# Calculated mean nearest-neighbour distance and band gap, crystals of space group P3m1 that contain oxygen

The mean nearest-neighbour distance and band gap given here for 14 crystals of space group P3m1 that contain oxygen came from PBE calculations run in Quantum ESPRESSO.

| crystal | mean nearest-neighbour distance (Å) | band gap (eV) |
|---|---|---|
| Ga2CO | 1.99 | 0.00 |
| La3YO6 | 2.38 | 3.91 |
| Mn2TeO | 2.18 | 0.00 |
| ZrTi3O8 | 1.83 | 3.42 |
| In2CO | 2.21 | 0.00 |
| Li4SO3 | 1.92 | 0.00 |
| LaCuO2 | 2.25 | 0.00 |
| SiGe3O8 | 1.68 | 3.17 |
| K3CrAgSeO8 | 1.94 | 2.49 |
| Li4S3O | 2.21 | 0.54 |
| LaAgSO | 2.43 | 0.17 |
| LaSc2BiO6 | 2.20 | 1.78 |
| Tl2CO | 2.30 | 0.00 |
| ZrHfTiO6 | 2.12 | 1.92 |

Across these crystals, the band gap and the mean nearest-neighbour distance varied without any clear relation to each other. The mean nearest-neighbour distance was largest for LaAgSO and smallest for SiGe3O8, with values of 2.43 Å and 1.68 Å. For the series Ga2CO 1.99 Å, In2CO 2.21 Å, Tl2CO 2.30 Å, where one element was replaced by the next heavier one in its group each time, the mean nearest-neighbour distance rose throughout.